# Lattice parameter a, band gap and density of crystals of space group Fm-3m

We calculated lattice parameter a, band gap and density for 9 crystals of space group Fm-3m. All values come from PBEsol+D3(BJ) calculations carried out in SIESTA.

```
crystal       a (Å)  band gap (eV)  density (g/cm³)
BaSrGe2O6    7.7224          0.000              6.7
MgZn7O8      8.4308          1.363              6.8
Rb2KAsF6     8.9375          4.534              3.7
KSbF6        8.9785          4.809              2.5
Cs2NaBiF6    9.0286          4.982              5.5
CsInF3       9.2561          2.344              5.1
CsTlF3       9.4347          1.586              6.2
Cs2InBiF6    9.5468          1.583              5.4
Cs2NaLaCl6  10.7273          5.027              3.4
```

The highest density in the table belongs to MgZn7O8 (6.8 g/cm³), the lowest to KSbF6 (2.5 g/cm³). Crystals with a higher density tend to have a smaller band gap, though not in every case. A departure from this pattern is seen for Cs2NaBiF6 and Rb2KAsF6. Their densities are 5.5 g/cm³ and 3.7 g/cm³, so Cs2NaBiF6 has the higher density, but the band gaps are 4.982 eV and 4.534 eV, so the band gap of Cs2NaBiF6 is larger.

Band gaps calculated with PBEsol+D3(BJ) are usually smaller than measured ones.